For 9 crystals of space group I-42m, the minimum direct gap and volume per atom were calculated with r2SCAN in VASP 6.6.1. The results follow. Mean atomic mass is determined by the formula and was not calculated.

| crystal | minimum direct gap (eV) | mean atomic mass (u) | volume per atom (Å³) |
|---|---|---|---|
| Tl2CdGeTe4 | 0.76 | 138.03 | 32.92 |
| TiCu2HgTe4 | 0.30 | 110.74 | 28.96 |
| Ca2GaCuTe4 | 1.18 | 90.48 | 35.12 |
| MgIn2Se4 | 1.54 | 81.40 | 28.70 |
| MgAg2GeSe4 | 0.57 | 78.57 | 25.84 |
| NaLaPb2O6 | 0.37 | 67.23 | 14.47 |
| LaAl2BiO6 | 3.12 | 49.78 | 10.80 |
| LuY2ScO6 | 2.28 | 49.37 | 14.06 |
| ScTi2AuO6 | 1.38 | 43.37 | 10.92 |

Ca2GaCuTe4 shows the largest volume per atom of the set, 35.12 Å³, and LaAl2BiO6 the smallest, 10.80 Å³. The mean atomic mass and the volume per atom broadly increase together across the table. Compare Tl2CdGeTe4 and Ca2GaCuTe4. The mean atomic mass is higher for Tl2CdGeTe4 (138.03 u) than for Ca2GaCuTe4 (90.48 u), while the volume per atom is smaller for Tl2CdGeTe4 (32.92 Å³) than for Ca2GaCuTe4 (35.12 Å³). Averaged over the 4 crystals that contain oxygen, the volume per atom is 12.56 Å³. The remaining crystals average 30.31 Å³.